Using VASP at the PBEsol level, we have calculated the change in volume per atom and density of states near the Fermi level of 13 point defects in crystals that contain silicon. The results are collected in the table below.

| crystal | crystal structure | defect | change in volume (%) | DOS within 0.4 eV of the Fermi level (states/eV per atom) |
|---|---|---|---|---|
| Si2GeC | Cm | As-doped, cell of 24 atoms | −0.2 | 0.22 |
| Pt2SiGe | Pmma | 25% Ga | −0.7 | 0.15 |
| Co3NiSi4 | R3 | Au-doped, cell of 32 atoms | 2.7 | 0.37 |
| NiIrSi2 | Pmn2_1 | 12.5% Cu | −0.8 | 0.22 |
| WSi2 | I4/mmm | 10% Bi | 6.8 | 0.21 |
| Ni2MoSi3 | R3m | Sb-doped, cell of 24 atoms | 3.4 | 0.51 |
| CoNi2PdSi4 | Pm | 25% Pt | 3.4 | 0.28 |
| SiGeSn | P-3m1 | Ga-doped, cell of 24 atoms | 0.3 | 0.13 |
| Ti3NbSi2Ge2 | Pmmm | 25% Sb | 4.3 | 0.58 |
| Si5Ge3C2 | R3m | P-doped, cell of 30 atoms | 4.2 | 0.18 |
| Hf2SiC | Imm2 | 12.5% Sn | 2.2 | 0.62 |
| Ni3Pd3Si2Ge | P-6 | 25% In | 4.5 | 0.37 |
| CoNiSi4 | P4/mmm | Au-doped, cell of 24 atoms | 4.2 | 0.19 |

Across the table, the density of states near the Fermi level spans from 0.13 states/eV per atom in Ga-doped SiGeSn up to 0.62 states/eV per atom in Hf2SiC with 12.5% Sn. No clear relationship between the density of states near the Fermi level and the change in volume per atom emerges from this table.